### Table of density of states near the Fermi level and density for crystals of space group Cm

For 15 crystals of space group Cm I have put together the density of states near the Fermi level and density below. None of these numbers are measured. They come from PBE calculations run in GPAW. Unlike the other columns, the mean atomic mass is simply worked out from the formula and is not a computed result.

\begin{tabular}{lrrr}
\hline
crystal & mean atomic mass (u) & DOS within 0.2 eV of the Fermi level (states/eV per atom) & density (g/cm³) \\
\hline
CoRu3Mo2 & 92.34 & 1.05 & 11.03 \\
Sn5Sb & 119.22 & 0.51 & 6.96 \\
TaWMoP3 & 92.28 & 0.51 & 10.18 \\
TiWSnTe6 & 124.00 & 0.50 & 7.06 \\
Ni3Sn3Bi & 105.88 & 0.48 & 9.22 \\
TiReSnTe6 & 124.27 & 0.45 & 6.80 \\
ZrHf2Ti2N5 & 61.40 & 0.40 & 9.21 \\
Ag2As2TeSe2S3 & 74.73 & 0.31 & 4.36 \\
Ta2NbMoC4 & 74.85 & 0.30 & 11.26 \\
Ge3C2 & 48.38 & 0.23 & 5.67 \\
TaSi3Ge2C2 & 54.31 & 0.19 & 6.14 \\
TaNb3As2P2 & 83.93 & 0.17 & 8.30 \\
Si5GeC4 & 26.11 & 0.12 & 3.46 \\
Si4C & 24.87 & 0.07 & 2.62 \\
SiGe7 & 67.06 & 0.02 & 4.75 \\
\hline
\end{tabular}

Of the crystals in the table, Ta2NbMoC4 has the highest density (11.26 g/cm³) and Si4C the lowest density (2.62 g/cm³). There is a tendency for a higher density to go with a higher density of states near the Fermi level. It is a tendency, not a strict rule. Compare Ta2NbMoC4 with Sn5Sb: the density is 11.26 g/cm³ for Ta2NbMoC4 and 6.96 g/cm³ for Sn5Sb, so Ta2NbMoC4 has the higher density. Even so, its density of states near the Fermi level of 0.30 states/eV per atom is lower than the 0.51 states/eV per atom of Sn5Sb.